### Crystals of space group R3m that contain oxygen compared by net spin moments per atom

For this comparison I took 6 crystals of space group R3m that contain oxygen and calculated their net spin moments per atom with r2SCAN, using VASP 6.6.1. The geometries were relaxed beforehand, using PBE+U. No calculation lies behind the mean atomic mass. The formula fixes it.

```
crystal      mean atomic mass (u)  net moment per atom (μB)
BaMnO3                         48                     0.200
NaMn2Rh3O8                     41                     0.571
FeCo4AgO8                      38                     0.071
FeCo3Ni8O16                    34                     0.178
Co3PO7                         29                     0.000
KAl8Co3O17                     24                     0.000
```

Crystals with a larger net spin moment per atom mostly turn out to have a higher mean atomic mass as well. NaMn2Rh3O8 and BaMnO3 break the pattern. With 0.571 μB, NaMn2Rh3O8 has the larger net spin moment per atom (against 0.200 μB for BaMnO3), while its mean atomic mass of 41 u is lower than the 48 u of BaMnO3.